Band gaps of crystals that contain mercury

For 7 crystals that contain mercury we calculated the band gaps with PBEsol+D3(BJ), running GPAW, and the results are summarised below. The geometries used here come from an earlier relaxation with PBE+D3(BJ). Note on the columns: the mean atomic mass is taken from the formula, not calculated.

| crystal | mean atomic mass (u) | band gap (eV) |
|---|---|---|
| HgO (P3_221) | 108 | 1.167 |
| HgO (Pnma) | 108 | 1.058 |
| ZnHgCl4 (P-4m2) | 68 | 2.214 |
| MgHgCl4 (P-4m2) | 61 | 2.371 |
| CaHgCl4 (P-4m2) | 64 | 1.439 |
| CdHgCl4 (P-4m2) | 76 | 1.848 |
| CdHgPCl (R3m) | 95 | 0.000 |

- In most cases a crystal with a larger band gap has a lower mean atomic mass.
- Not every pair fits. HgO (P3_221) has a band gap of 1.167 eV and CdHgPCl one of 0.000 eV, yet the mean atomic mass of HgO (P3_221) (108 u) is higher than that of CdHgPCl (95 u).
- The band gap ranges from 0.000 eV for CdHgPCl to 2.371 eV for MgHgCl4.